# Calculated shear modulus, density, Debye temperature and maximum zone-centre phonon frequency without LO shift across crystals of space group Pmmm

We compute the shear modulus, density, Debye temperature and maximum zone-centre phonon frequency without LO shift of 8 crystals of space group Pmmm with MACE-MPA-0, using MACE, and collect the results in the table.

```
crystal,shear modulus (GPa),density (g/cm³),elastic Debye temperature (K),"max. phonon at Γ, no LO shift (cm⁻¹)"
ZrGeO4,91,5.41,600.66,829.22
Ti3NbSi2Ge2,49,5.75,389.51,331.87
BaSrTiSnO6,88,6.03,531.98,705.44
MnFe2Pd3,67,9.35,367.50,207.07
Co3Cu2Ru,77,9.45,417.89,242.01
MnFeNi5Pt,99,10.35,448.72,277.29
CoCu2Pt,60,12.33,315.70,221.47
CoNiW2,105,15.22,370.82,216.21
```

Of all entries, CoNiW2 has the highest density, at 15.22 g/cm³, and ZrGeO4 has the lowest, at 5.41 g/cm³. Where the density is higher, the maximum zone-centre phonon frequency without LO shift is usually lower. An exception is MnFeNi5Pt, whose density of 10.35 g/cm³ is higher than that of MnFe2Pd3 (9.35 g/cm³), while its maximum zone-centre phonon frequency without LO shift, 277.29 cm⁻¹, is higher than that of MnFe2Pd3, 207.07 cm⁻¹. The mean density reaches 12.33 g/cm³ among the 3 crystals that contain cobalt and 7.38 g/cm³ among the rest.